This table holds the mean nearest-neighbour distance, maximum zone-centre phonon frequency without LO shift, minimum optical phonon frequency and density of 19 crystals that contain iridium. The numbers come from CHGNet 0.3.0 calculations run in the chgnet package.

| crystal | structure | mean nearest-neighbour distance (Å) | max. phonon at Γ, no LO shift (cm⁻¹) | min. optical phonon at Γ (cm⁻¹) | density (g/cm³) |
|---|---|---|---|---|---|
| TaIr3 | Cu3Au type | 2.7772 | 102.44 | 34 | 20.76 |
| FeIr3 | Cu3Au type | 2.6871 | 115.07 | -41 | 19.14 |
| IrRu | WC type | 2.6884 | 147.95 | 96 | 17.14 |
| IrSi | P2_13 | 2.4706 | 214.79 | 71 | 13.47 |
| Cu2Ir | CdI2 type | 2.6052 | 228.63 | 72 | 13.45 |
| IrSn | NiAs type | 2.7319 | 128.22 | 31 | 12.90 |
| IrMo3 | Pm-3n | 2.5654 | 171.27 | 68 | 12.88 |
| VIr3O6 | R3 | 2.0382 | 662.29 | 109 | 10.99 |
| V3Ir | Pm-3n | 2.4625 | 161.32 | 15 | 10.47 |
| TaIrO4 | Cmmm | 2.0215 | 612.01 | 37 | 10.40 |
| TaIr2RuO8 | Cmm2 | 1.9969 | 673.35 | 35 | 9.76 |
| TiIr2WO8 | Pm | 1.9687 | 678.45 | -107 | 9.17 |
| IrRuO4 | Cmmm | 1.9791 | 601.28 | -71 | 9.11 |
| VIr2RuO8 | Cmm2 | 1.9707 | 613.10 | -29 | 8.52 |
| NbVIr2O8 | Immm | 2.0029 | 639.37 | 55 | 8.01 |
| VIrO4 | Cmmm | 1.9537 | 595.80 | 56 | 7.97 |
| IrWO5 | Amm2 | 1.9183 | 825.87 | -77 | 7.88 |
| Sr3CoIrO6 | R-3c | 2.1788 | 564.90 | 79 | 6.62 |
| Sr3FeIrO6 | R-3c | 2.1894 | 504.80 | 70 | 6.55 |

IrWO5 has the smallest mean nearest-neighbour distance of all entries. TaIr3 has the largest mean nearest-neighbour distance. As a rule, a larger mean nearest-neighbour distance comes with a lower maximum zone-centre phonon frequency without LO shift. There may be exceptions. Not all crystals follow it. VIr3O6 has a larger mean nearest-neighbour distance than VIrO4, 2.0382 Å versus 1.9537 Å. Its maximum zone-centre phonon frequency without LO shift, however, is higher: 662.29 cm⁻¹ versus 595.80 cm⁻¹. Cu2Ir and V3Ir are also an exception. Cu2Ir has the larger mean nearest-neighbour distance (2.6052 Å against 2.4625 Å). But its maximum zone-centre phonon frequency without LO shift is higher: 228.63 cm⁻¹ against 161.32 cm⁻¹.

Negative entries in the phonon table are imaginary frequencies. If one appears, the structure is not stable as given.